Films that contain silicon: mean nearest-neighbour distance, work function and surface energy

The values below are calculated, not measured. They give the mean nearest-neighbour distance, work function and surface energy of 8 films that contain silicon, from r2SCAN runs in VASP.

\begin{tabular}{lrrrrr}
\hline
crystal & crystal structure & film & mean nearest-neighbour distance (Å) & work function (eV) & surface energy (J/m²) \\
\hline
NiPdSi2(100) & P2\_1 & 13.5 Å & 2.3524 & 4.9 & 0.8 \\
SrSi2(001) & P4\_332 & 6.5 Å & 2.6210 & 3.4 & 0.9 \\
TiNiSi4(101) & P4/mmm & 12.6 Å & 2.3649 & 5.0 & 1.5 \\
ZrSiS(100) & P4/nmm & 12.4 Å & 2.5708 & 4.6 & 1.7 \\
Co2NiSi6(11-20) & P-3m1 & 3.8 Å & 2.2701 & 4.8 & 1.7 \\
NbSiC2(11-20) & R3m & 9.6 Å & 1.9066 & 3.9 & 1.8 \\
NiRuSi2(010) & Pmn2\_1 & 16.4 Å & 2.3242 & 4.6 & 2.9 \\
CoNiSi2(010) & Pmc2\_1 & 11.5 Å & 2.2352 & 4.2 & 3.2 \\
\hline
\end{tabular}

The surface energy is highest for CoNiSi2(010) (3.2 J/m²) and lowest for NiPdSi2(100) (0.8 J/m²). In most cases, a crystal with a higher surface energy has a smaller mean nearest-neighbour distance. This is a tendency, not a law. Compare ZrSiS(100) and NiPdSi2(100): surface energy 1.7 J/m² and 0.8 J/m², mean nearest-neighbour distance 2.5708 Å and 2.3524 Å. Here the crystal with the higher surface energy has the larger mean nearest-neighbour distance, against the trend.